Calculated elastic constant C13, bulk modulus and shear modulus of crystals of space group I-4m2 that contain carbon

I calculated the elastic constant C13, bulk modulus and shear modulus of 15 crystals of space group I-4m2 that contain carbon with PET-OMAD-S, using UPET 0.3.1, and collect the results in the table below.

\begin{tabular}{lrrr}
\hline
crystal & C13 (GPa) & bulk modulus (GPa) & shear modulus (GPa) \\
\hline
Ge3Sn5C2 & 56.55 & 71.31 & 29.87 \\
Ge4SnC & 60.30 & 78.66 & 31.51 \\
GeSn3C2 & 70.54 & 92.55 & 46.04 \\
Si9C & 68.52 & 101.24 & 57.77 \\
ZrZnAgC2 & 69.52 & 102.83 & 15.72 \\
Si5Ge3C2 & 77.99 & 111.97 & 62.90 \\
Si2GeSnC2 & 94.01 & 125.07 & 70.81 \\
Si3GeC2 & 119.30 & 150.54 & 77.32 \\
Hf2Ti2CN & 86.75 & 155.60 & 92.73 \\
Hf4CN & 90.19 & 163.03 & 89.44 \\
TiMoC & 124.17 & 180.68 & 81.47 \\
ZrTa3Si4C8 & 148.38 & 193.49 & 63.75 \\
TiWC & 138.02 & 208.00 & 89.68 \\
W2Si3C5 & 189.21 & 228.60 & 51.90 \\
HfTaNb2C4 & 117.01 & 272.65 & 152.34 \\
\hline
\end{tabular}

I observe a general tendency for the elastic constant C13 to be higher in crystals whose bulk modulus is higher, with some exceptions. The trend breaks down for HfTaNb2C4 relative to ZrTa3Si4C8. Its bulk modulus is higher, at 272.65 GPa against 193.49 GPa, but its elastic constant C13 is lower, at 117.01 GPa against 148.38 GPa.